The table lists the mean nearest-neighbour distance and band gap of 7 crystals that contain iodine, calculated with r2SCAN+D3(BJ) in VASP 6.6.1. Unlike the other columns, the mean atomic mass needs no calculation beyond the formula.

| crystal | structure | mean atomic mass (u) | mean nearest-neighbour distance (Å) | band gap (eV) |
|---|---|---|---|---|
| TaPI | P-6m2 | 112.9 | 2.6625 | 0.000 |
| ReMoP2I2 | Pmc2_1 | 99.7 | 2.4777 | 0.000 |
| As2I2F11 | C2 | 40.8 | 1.8566 | 0.000 |
| SbI3 | P6_3 | 125.6 | 2.8022 | 1.919 |
| Bi2S2ICl | Pmn2_1 | 107.4 | 2.7469 | 2.131 |
| SbAsI3Cl3 | P3 | 85.5 | 2.5030 | 2.887 |
| RbI | CsCl type | 106.2 | 3.7967 | 4.241 |

Where the band gap is larger, the mean nearest-neighbour distance is mostly larger too. The tendency fails for SbAsI3Cl3 and SbI3. Although SbAsI3Cl3 has the larger band gap (2.887 eV against 1.919 eV), its mean nearest-neighbour distance is smaller (2.5030 Å against 2.8022 Å).